Calculations with MEAM in LAMMPS 22 Jul 2025 gave the volume per atom, bulk modulus and shear modulus of 10 crystals of two elements, which are listed in the table.

```
crystal,volume per atom (Å³),bulk modulus (GPa),shear modulus (GPa)
Ni5Pd3 (I4/mmm),12.7,187,71.45
Ni3Pd2 (C2/m),12.7,187,64.55
Cu2Pd5 (C2/m),13.7,178,43.97
Fe5Ni (C2/m),11.7,172,69.94
FePd (WC type),13.7,172,44.55
Cu5Pt (Cmmm),12.4,153,47.50
Al6Co (C2/m),15.0,101,38.46
MgAl (R-3m),19.9,50,23.63
LiMg2 (P-3m1),22.3,27,10.81
Li3Mg5 (Im-3m),21.1,20,12.27
```

The bulk modulus mostly rose with the shear modulus across the table. An exception appeared between Cu5Pt and Cu2Pd5. The shear modulus was 47.50 GPa for Cu5Pt and 43.97 GPa for Cu2Pd5, but the bulk modulus was 153 GPa and 178 GPa, so the bulk modulus of Cu5Pt was lower. For the 3 entries that contain magnesium, the mean bulk modulus came to 32 GPa. For the others it came to 164 GPa.